**Crystals that contain niobium: density and formation energy**

None of the values below were measured. The density and formation energy of these 17 crystals that contain niobium were calculated with rev-vdW-DF2 in VASP 6.6.1.

```
crystal             density (g/cm³)  formation energy (eV/atom)
NbRu6Mo (P4/mmm)              11.54                       -0.06
NbW3Se8 (Imm2)                 8.46                       -0.63
NbWTe4 (P-6m2)                 8.38                       -0.24
TaNbW2Se8 (P-6m2)              8.27                       -0.68
Nb2W2Te7S (Cm)                 8.13                       -0.33
ScNbPb2O6 (Pmm2)               7.76                       -2.51
HfNbTe4 (P-6m2)                7.58                       -0.54
HfTaNbSe6 (P3m1)               7.55                       -0.97
TaNbTe2SeS (P3m1)              7.42                       -0.68
Nb2WMoSe8 (Pmm2)               7.17                       -0.74
ZrHfTaNbSe8 (Pm)               7.03                       -1.06
Nb3WTeSe4S3 (Cm)               6.49                       -0.86
Nb4Te5S3 (Pm)                  6.27                       -0.70
NbWS4 (P-3m1)                  6.02                       -1.07
Nb4Te2Se3S3 (P3m1)             6.00                       -0.86
NbSn2SbO6 (Pmm2)               5.70                       -1.78
NbS2 (Pa-3)                    4.67                       -0.81
```

Looking at formation energy alone, NbRu6Mo leads with -0.06 eV/atom, and ScNbPb2O6 trails with -2.51 eV/atom. Where the formation energy is higher, the density is mostly higher too. Not every pair fits. With a formation energy of -0.70 eV/atom, Nb4Te5S3 is ahead of ScNbPb2O6 at -2.51 eV/atom, but its density of 6.27 g/cm³ is lower than the 7.76 g/cm³ of ScNbPb2O6.